Calculated substitution energy and maximum gap near the Fermi level of chlorine-doped crystals

The 8 chlorine-doped crystals in the table are listed with their substitution energy and maximum gap near the Fermi level. These were obtained from calculations with r2SCAN in GPAW.

```
crystal   crystal structure                      defect  substitution energy (eV)  max. gap near the Fermi level (eV)
Li2Se          antifluorite  Cl-doped, cell of 48 atoms                     1.591                                 3.3
SrSe              rock salt  Cl-doped, cell of 32 atoms                     0.800                                 2.7
SiC                wurtzite  Cl-doped, cell of 36 atoms                     7.394                                 2.0
Na2Zn2O3           P4_32_12  Cl-doped, cell of 28 atoms                     2.180                                 1.7
VTl3Se4               I-43m  Cl-doped, cell of 32 atoms                    -0.561                                 1.2
ZnCdSeS                P3m1  Cl-doped, cell of 36 atoms                     0.551                                 1.2
VAg3Se3S                R3m  Cl-doped, cell of 32 atoms                    -0.155                                 0.6
Pb3TeS2               P-3m1  Cl-doped, cell of 24 atoms                    -0.544                                 0.2
```

In most cases, a crystal whose substitution energy is higher also has a larger maximum gap near the Fermi level. An exception: Cl-doped SiC, with a higher substitution energy than Cl-doped Li2Se (7.394 eV against 1.591 eV), has a maximum gap near the Fermi level of 2.0 eV, which is smaller than the 3.3 eV of Cl-doped Li2Se. In the table, Cl-doped SiC has the highest substitution energy, at 7.394 eV, and Cl-doped VTl3Se4 has the lowest substitution energy, at -0.561 eV. Of the crystals in the table, 5 contain selenium. Their mean substitution energy is 0.445 eV, against 3.010 eV for the remaining ones. The energies listed are those of neutral defects, where atoms are exchanged with the pure elements.